# Gallium-doped crystals that contain silicon, calculated change in volume per atom and distance to the site's neighbours

The table lists the change in volume per atom and distance to the site's neighbours of 13 gallium-doped crystals that contain silicon, calculated with PET-OMat-S in UPET 0.3.1.

| crystal | crystal structure | defect | change in volume (%) | mean distance to neighbours (Å) |
|---|---|---|---|---|
| ZnSiO3 | R32 | Ga-doped, cell of 40 atoms | 2.138 | 2.02 |
| Si14GePb | P-42m | Ga-doped, cell of 32 atoms | 0.675 | 2.42 |
| SiGe3 | P6_3mc | Ga-doped, cell of 32 atoms | 0.102 | 2.45 |
| Si3Ge5 | Pmm2 | Ga-doped, cell of 32 atoms | 0.080 | 2.46 |
| SiGeSn | P3m1 | Ga-doped, cell of 24 atoms | -0.194 | 2.56 |
| SiSn | R-3m | Ga-doped, cell of 28 atoms | 0.481 | 2.58 |
| Si | I4_1/amd | Ga-doped, cell of 32 atoms | 0.893 | 2.65 |
| W3MoSi8 | C2/m | Ga-doped, cell of 36 atoms | 0.491 | 2.66 |
| WMoSi4 | P2 | Ga-doped, cell of 36 atoms | 0.490 | 2.66 |
| WSi2 | I4/mmm | Ga-doped, cell of 27 atoms | 0.681 | 2.66 |
| W4Si7Ge | Amm2 | Ga-doped, cell of 24 atoms | 0.759 | 2.67 |
| HfSi2 | Cmcm | Ga-doped, cell of 30 atoms | 0.329 | 2.74 |
| Zr5Si3 | P6_3/mcm | Ga-doped, cell of 32 atoms | 0.466 | 2.96 |

At 2.138 %, the change in volume per atom of Ga-doped ZnSiO3 is the largest in the set. That of Ga-doped SiGeSn, -0.194 %, is the smallest. Sorting by the change in volume per atom does not bring the distance to the site's neighbours into any recognizable order.